**Results for crystals of space group P4/mmm: Fermi velocity, mean nearest-neighbour distance, shear modulus and formation energy**

For this part of the work we calculated the Fermi velocity, mean nearest-neighbour distance, shear modulus and formation energy of 7 crystals of space group P4/mmm, using PBE as implemented in CP2K, and the results are collected in the table below.

| crystal | mean Fermi velocity (×10⁵ m/s) | mean nearest-neighbour distance (Å) | shear modulus (GPa) | formation energy (eV/atom) |
|---|---|---|---|---|
| TaCo2Ir | 3.01 | 2.64 | 153.9 | −0.3681 |
| Hf2SiC | 4.88 | 2.51 | 99.1 | −0.4402 |
| LiInSe | 6.79 | 2.69 | 12.0 | −0.5108 |
| TiNbPC | 5.84 | 2.35 | 124.3 | −0.5839 |
| ZrTaC2 | 7.50 | 2.28 | 205.7 | −0.8279 |
| TiTaC2 | 6.94 | 2.20 | 219.5 | −0.8837 |
| HfTaC2 | 8.09 | 2.26 | 216.3 | −0.9234 |

There is a general tendency for the shear modulus to be lower where the mean nearest-neighbour distance is larger, even if not every crystal follows it. Against this trend, TaCo2Ir combines a larger mean nearest-neighbour distance than Hf2SiC (2.64 Å versus 2.51 Å) with a shear modulus that is higher (153.9 GPa versus 99.1 GPa). On average, the shear modulus is 198.8 GPa among the 4 crystals that contain tantalum, compared with 78.5 GPa among the rest of the table.